This table covers 21 crystals that contain hafnium. Its columns give the mean nearest-neighbour distance and density, computed with PET-OMAD-S using UPET. The mean atomic mass is the exception among the columns. It follows from the formula alone.

| crystal | structure | mean nearest-neighbour distance (Å) | mean atomic mass (u) | density (g/cm³) |
|---|---|---|---|---|
| MgHf2ZnAl8N12 | Cm | 1.91 | 35 | 5.055 |
| Zr2HfSiO8 | I-4 | 1.88 | 43 | 6.791 |
| ZrHfTi2Si8 | Cm | 2.52 | 49 | 5.441 |
| HfGeO4 | Cmmm | 1.93 | 53 | 7.989 |
| Zr2HfTi2N5 | R-3m | 2.18 | 53 | 8.163 |
| ZrHfO4 | P4/nbm | 2.07 | 56 | 8.507 |
| Ba2HfTiO6 | P4/mmm | 2.17 | 60 | 7.360 |
| Hf2NbO6 | P-3m1 | 2.15 | 61 | 9.664 |
| KLaHf2O6 | Amm2 | 2.18 | 63 | 7.573 |
| Hf3SnO8 | Amm2 | 2.04 | 65 | 9.784 |
| HfNb2C3 | Immm | 2.24 | 67 | 9.739 |
| KHf2BiO6 | Amm2 | 2.13 | 70 | 8.345 |
| Hf3Sn3N8 | P-6 | 2.03 | 72 | 7.152 |
| Ba2HfPbO6 | P4/mmm | 2.26 | 76 | 8.361 |
| Hf2NbN3 | I4/mmm | 2.18 | 82 | 12.252 |
| HfNiSi | Pnma | 2.45 | 88 | 10.282 |
| HfNiGe2 | Pmn2_1 | 2.47 | 96 | 10.147 |
| HfSn3Se8 | Pm-3m | 2.80 | 97 | 6.472 |
| HfZnSb2 | R3m | 2.69 | 122 | 6.617 |
| Hf2C | CdI2 type | 2.26 | 123 | 12.630 |
| HfRh | CsCl type | 2.80 | 141 | 13.843 |

The mean nearest-neighbour distance and the mean atomic mass tend to move together. A larger mean nearest-neighbour distance usually comes with a higher mean atomic mass. There can be exceptions. Not every pair follows this. For ZrHfTi2Si8, the mean nearest-neighbour distance is 2.52 Å, above the 2.03 Å of Hf3Sn3N8. But the mean atomic mass of ZrHfTi2Si8 is 49 u, which is lower than the 72 u of Hf3Sn3N8. Take HfNb2C3 and Hf2C. The mean nearest-neighbour distance barely differs, 2.24 Å versus 2.26 Å. The mean atomic mass does differ, 67 u versus 123 u.